### Calculated band gap and density of crystals that contain oxygen

The table lists the calculated band gap and density of 15 crystals that contain oxygen, obtained with HSE06 in the unnamed code. Mean atomic masses are taken from the formulas, not from the calculations.

```
crystal	structure	band gap (eV)	density (g/cm³)	mean atomic mass (u)
LaPbO	P4/nmm	0.00	8.30	121
La2BiO2	I4/mmm	0.00	7.31	104
LaSnO	P4/nmm	0.00	6.50	91
NiCuO2	Pmmm	0.00	6.20	39
InCuO2	R-3m	1.70	6.37	53
Ge3Se4O2	P1	2.23	4.45	63
LiNbO2	P6_3/mmc	2.45	5.81	33
ZrVO4	Pc	2.53	5.37	34
Ba2TaBiO6	Fm-3m	3.71	7.96	76
K2Ge2Pb2O7	P-3	4.22	5.31	58
Ba3SrNb2O9	P-3m1	4.55	5.87	55
ScSbO3	R3m	4.72	4.81	43
BaGa2O4	P6_322	4.80	5.05	49
MgGeO3	Cmcm	4.80	5.31	29
ZrSnO4	C2/m	5.16	5.27	46
```

A pair with similar density but clearly different band gap is ZrVO4 (5.37 g/cm³, 2.53 eV) and ZrSnO4 (5.27 g/cm³, 5.16 eV). A higher density mostly goes with a smaller band gap. Ba3SrNb2O9 runs against this tendency: its density is higher than that of Ge3Se4O2 (5.87 g/cm³ vs. 4.45 g/cm³), but its band gap is larger (4.55 eV vs. 2.23 eV). Likewise, Ba2TaBiO6 has a higher density than NiCuO2 (7.96 g/cm³ vs. 6.20 g/cm³) but a larger band gap (3.71 eV vs. 0.00 eV). The mean band gap is 0.00 eV for the 3 crystals that contain lanthanum and 3.41 eV for the others.